The table lists the effective hole mass and effective electron mass of 10 crystals of two elements, calculated with PBEsol+D3 in PySCF. The crystal structures used here had been relaxed beforehand with PBEsol.

| crystal | structure | hole mass (mₑ) | electron mass (mₑ) |
|---|---|---|---|
| BaCl2 | fluorite | 1.1 | 0.377 |
| CaS | rock salt | 0.5 | 0.375 |
| B6P | R-3m | 0.7 | 0.374 |
| MgO | rock salt | 0.8 | 0.328 |
| AlAs | zinc blende | 0.2 | 0.303 |
| AlN | wurtzite | 0.6 | 0.302 |
| B6Sb | R-3m | 0.5 | 0.218 |
| CsAu | CsCl type | 0.1 | 0.214 |
| GaN | wurtzite | 0.4 | 0.163 |
| CdTe | zinc blende | 0.1 | 0.050 |

A tendency is seen for the effective electron mass to be larger where the effective hole mass is larger. Against this tendency, the effective electron mass of MgO (0.328 mₑ) is smaller than that of CaS (0.375 mₑ), even though the effective hole mass of MgO (0.8 mₑ) is larger than that of CaS (0.5 mₑ).